Calculated minimum direct gap, effective electron mass and volume per atom of crystals of space group P-3m1

So far, 13 crystals of space group P-3m1 have been calculated with PBEsol in the unnamed code, and their minimum direct gap, effective electron mass and volume per atom are listed in the table.

| crystal | minimum direct gap (eV) | electron mass (mₑ) | volume per atom (Å³) |
|---|---|---|---|
| SrMg2F6 | 6.383 | 0.49 | 12.0 |
| Mg2SiO4 | 4.679 | 0.40 | 10.5 |
| HfSiO4 | 4.013 | 0.81 | 22.3 |
| BaSr2Hf3O9 | 3.814 | 0.46 | 14.0 |
| Ba2CaZr3O9 | 3.426 | 0.49 | 14.3 |
| ScAl2GaO6 | 3.388 | 0.43 | 9.9 |
| Cs3Bi2Br9 | 2.408 | 0.36 | 38.0 |
| CaMg2N2 | 2.132 | 0.22 | 13.0 |
| MgHfIn2O6 | 1.465 | 0.29 | 12.6 |
| Mg2SnS3 | 1.346 | 0.38 | 19.7 |
| Ba2CaSn3O9 | 1.341 | 0.18 | 13.7 |
| Ba3ZrPb2O9 | 1.126 | 0.22 | 15.3 |
| Hf2GeN4 | 0.606 | 0.23 | 13.5 |

In this table, volume per atom and minimum direct gap show no clear relation to each other. Ranked by volume per atom, Cs3Bi2Br9 stands at the top with 38.0 Å³ and ScAl2GaO6 at the bottom with 9.9 Å³.